### Calculated degree of spin polarisation near the Fermi level and density of states near the Fermi level for crystals that contain cobalt

We used FLEUR with PBEsol to calculate the degree of spin polarisation near the Fermi level and density of states near the Fermi level of 7 crystals that contain cobalt, and the table summarizes what came out. All structures were relaxed with PBE before these calculations. The column of mean atomic masses is derived from the formulas, not from the calculations.

| crystal | structure | degree of spin polarisation (%) | DOS within 0.2 eV of the Fermi level (states/eV per atom) | mean atomic mass (u) |
|---|---|---|---|---|
| CoRh | P-3m1 | 20.8 | 1.37 | 80.9 |
| CoRh | P4/mmm | 28.4 | 1.26 | 80.9 |
| Co3Pd | Cu3Au type | 75.7 | 1.16 | 70.8 |
| CoCuPt2 | Pmmm | 58.7 | 0.92 | 128.2 |
| MnFe6Co | P4/mmm | 29.6 | 0.92 | 56.1 |
| MnCoAs2 | Pmn2_1 | 63.0 | 0.85 | 65.9 |
| YCoO3 | cubic perovskite | 80.8 | 0.84 | 39.2 |

There is a general tendency for the degree of spin polarisation near the Fermi level to be lower where the density of states near the Fermi level is higher. Co3Pd and CoCuPt2 go against this tendency: with a density of states near the Fermi level of 1.16 states/eV per atom, Co3Pd exceeds CoCuPt2 (0.92 states/eV per atom) in this respect, yet its degree of spin polarisation near the Fermi level, 75.7 %, is higher than that of CoCuPt2, 58.7 %.